The table below lists the change in volume per atom, distance to the site's neighbours and maximum gap near the Fermi level of 14 point defects in crystals that contain oxygen, as calculated with PBE in VASP.

```
crystal    crystal structure                                           defect  change in volume (%)  mean distance to neighbours (Å)  max. gap near the Fermi level (eV)
NaMgBO3                 C2/c                                           25% Ge                   8.5                           1.7708                               2.567
ZrO2                P4_2/nmc                       Ti-doped, cell of 24 atoms                  -2.4                           1.8868                               3.470
ZnBeO2                Pmn2_1  12.5% Ga, −2% biaxial strain in the (001) plane                   0.8                           1.8983                               2.136
Al2SiO5                 Pnnm                       Zn-doped, cell of 32 atoms                   1.9                           1.9664                               4.383
Si2GeO6                   C2                                          16.7% H                  16.0                           2.0118                               3.588
BaTiO3                  Amm2                                           25% Ga                  -1.6                           2.0574                               2.497
ZnSnO3                   R-3                                           25% Cu                  -0.3                           2.0676                               0.483
SiGeSn2O8               Cmmm                       Sb-doped, cell of 24 atoms                   1.8                           2.0763                               0.480
SiO2                     R32                       Bi-doped, cell of 27 atoms                   3.8                           2.1472                               3.432
GeO2                P4_2/mnm                       Bi-doped, cell of 24 atoms                   8.0                           2.1521                               0.322
Mg2SiGeO6                 R3                       Bi-doped, cell of 40 atoms                   3.6                           2.2090                               2.176
HfSn3O8                 Pmmm                        F-doped, cell of 24 atoms                   2.8                           2.2198                               0.887
MgZnO2                   R3m    25% F, +3% biaxial strain in the (0001) plane                   9.1                           2.2433                               0.547
SrTiO3      cubic perovskite                                         14.3% La                   0.2                           2.7408                               2.020
```

For the crystals listed here, the distance to the site's neighbours and the change in volume per atom appear to be unrelated. The changes in volume per atom range from -2.4 % for Ti-doped ZrO2 to 16.0 % for Si2GeO6 with 16.7% H.